# On the longitudinal speed of sound and formation energy of crystals that contain tantalum

Calculated values of the longitudinal speed of sound and formation energy are given below for 7 crystals that contain tantalum. They were obtained with PET-OMAD-S, using UPET 0.3.1.

| crystal | structure | longitudinal speed of sound (km/s) | formation energy (eV/atom) |
|---|---|---|---|
| Ta5Sb2As2 | C2/m | 4.1 | −0.398 |
| TaCu3S4 | P-43m | 3.8 | −0.630 |
| Ta2NbRu3 | P4/mmm | 4.8 | −0.272 |
| TaNbCN | P4/mmm | 6.7 | −0.898 |
| Ta8Au | I4/mmm | 3.8 | −0.030 |
| TiTaNbCN2 | Pm | 6.9 | −1.032 |
| TaNbN2 | P-6 | 6.7 | −1.305 |

Of all entries, the formation energy of Ta8Au is the highest, with −0.030 eV/atom. The formation energy of TaNbN2 is the lowest, with −1.305 eV/atom. As a rule, though not without exceptions, the crystals with the higher formation energies are those with the lower longitudinal speeds of sound. The tendency does not hold for Ta2NbRu3 and TaCu3S4. Here Ta2NbRu3 has the higher formation energy (−0.272 eV/atom, against −0.630 eV/atom for TaCu3S4), but its longitudinal speed of sound, 4.8 km/s, is higher than the 3.8 km/s found for TaCu3S4. Averaged over the 3 crystals that contain nitrogen, the formation energy amounts to −1.078 eV/atom. For the rest of the table the corresponding mean is −0.333 eV/atom.